Mean nearest-neighbour distance and elastic constant C44 of crystals with the Heusler structure

In this exercise we look at 11 crystals with the Heusler structure. Their mean nearest-neighbour distance and elastic constant C44 were calculated with PET-OMat-S, using UPET 0.3.1, and are listed in the table.

| crystal | mean nearest-neighbour distance (Å) | C44 (GPa) |
|---|---|---|
| MnNi2Si | 2.4603 | 91.75 |
| AlCo2Ag | 2.5661 | 87.80 |
| AlNi2Ag | 2.5719 | 63.75 |
| MnNi2Sb | 2.6203 | 67.62 |
| TiCu2Ag | 2.6510 | 80.66 |
| VCo2Pb | 2.6566 | 57.70 |
| Cu2PdSn | 2.6993 | 62.79 |
| TaRu2W | 2.7244 | 64.04 |
| MgZn2Au | 2.7641 | 53.94 |
| CoAg2Sb | 2.8773 | 21.67 |
| Au2PdSn | 2.8950 | 30.21 |

Au2PdSn has the largest mean nearest-neighbour distance in the table, 2.8950 Å, and MnNi2Si the smallest, 2.4603 Å. On the whole, the elastic constant C44 is lower where the mean nearest-neighbour distance is larger. TiCu2Ag goes against this tendency. Its mean nearest-neighbour distance is larger than that of AlNi2Ag (2.6510 Å against 2.5719 Å), yet its elastic constant C44, 80.66 GPa, is higher than the 63.75 GPa of AlNi2Ag.